Calculated work function and mean nearest-neighbour distance of sheets that contain tellurium

The following values are calculated, not measured: work function and mean nearest-neighbour distance for 10 sheets that contain tellurium, obtained with r2SCAN+D3(BJ) in VASP 6.6.1.

```
crystal                     form  work function (eV)  mean nearest-neighbour distance (Å)
In2Te3                  3 layers                 5.5                                2.928
GeSn2Te6            single layer                 5.2                                2.876
Ti2PTe2   turned 180°, Te over P                 5.0                                2.592
VTe2                    2 layers                 5.0                                2.713
HfTe2                   3 layers                 4.8                                2.879
PtTe                    2 layers                 4.7                                2.598
CuTe                    2 layers                 4.7                                2.585
WTe2                single layer                 4.6                                2.744
ZrTe5                   2 layers                 4.4                                2.887
HfTe5                   2 layers                 4.4                                2.882
```

In this set of crystals, the work function and the mean nearest-neighbour distance do not appear to be related in any clear way.